For 7 point defects in crystals that contain germanium, we compute the maximum atomic spin moment, change in volume per atom, distance to the site's neighbours and gap between filled and empty levels with PBEsol, using VASP, and collect the results in the table below.

| crystal | crystal structure | defect | max. spin moment of an atom (μB) | change in volume (%) | mean distance to neighbours (Å) | gap between filled and empty levels (eV) |
|---|---|---|---|---|---|---|
| SiGeN2O | Cm | Sb-doped, cell of 30 atoms | 0.211 | 3.964 | 2.0422 | 0.356 |
| TiGeO4 | Cmmm | 6.25% N | 0.556 | 1.054 | 1.9643 | 0.801 |
| NaLiGeTeO6 | R3 | V-doped, cell of 40 atoms | 0.841 | −0.585 | 1.9280 | 0.501 |
| Si4GeSnN8 | P1 | Al-doped, cell of 28 atoms | 0.102 | 1.303 | 1.9259 | 0.000 |
| Si3Ge3N8 | Cc | C-doped, cell of 28 atoms | 0.370 | 1.067 | 1.8551 | 0.577 |
| Si5GeN8 | I-4 | C-doped, cell of 28 atoms | 0.347 | 1.153 | 1.8355 | 0.751 |
| Si3GeO8 | C2 | Al-doped, cell of 24 atoms | 0.139 | 4.611 | 1.7371 | 0.000 |

The gap between filled and empty levels and the maximum atomic spin moment mostly rise together: a larger gap between filled and empty levels usually comes with a larger maximum atomic spin moment. The trend breaks for C-doped Si5GeN8 and V-doped NaLiGeTeO6. Although the gap between filled and empty levels of C-doped Si5GeN8 is larger (0.751 eV, compared with 0.501 eV for V-doped NaLiGeTeO6), the maximum atomic spin moment of C-doped Si5GeN8 is smaller (0.347 μB, compared with 0.841 μB).